Sheets that contain carbon: computed energy above the bulk, layer spacing, mean nearest-neighbour distance and minimum direct gap

For 6 sheets that contain carbon we compute the energy above the bulk, layer spacing, mean nearest-neighbour distance and minimum direct gap with rev-vdW-DF2 in VASP. The table gives the values.

| crystal | form | energy above the bulk (J/m²) | layer spacing (Å) | mean nearest-neighbour distance (Å) | minimum direct gap (eV) |
|---|---|---|---|---|---|
| GeC | 4 layers | 0.33 | 3.6079 | 1.87 | 0.64 |
| SiC | 4 layers | 0.47 | 3.3316 | 1.79 | 1.72 |
| B2SeC | 2 layers | 0.44 | 5.9320 | 1.74 | 2.64 |
| AlBCO | 2 layers | 0.43 | 5.6348 | 1.71 | 1.35 |
| Si3C5 | 2 layers | 0.45 | 5.9209 | 1.59 | 0.70 |
| PbC2O4 | 2 layers | 0.56 | 4.7781 | 1.43 | 2.86 |

- Crystals with a higher energy above the bulk mostly have a larger minimum direct gap as well.
- A case that does not fit is the comparison of SiC (energy above the bulk 0.47 J/m², minimum direct gap 1.72 eV) with B2SeC (energy above the bulk 0.44 J/m², minimum direct gap 2.64 eV), where the higher energy above the bulk is accompanied by a smaller minimum direct gap.
- PbC2O4 gives the largest minimum direct gap, 2.86 eV. At the other end, GeC gives 0.64 eV.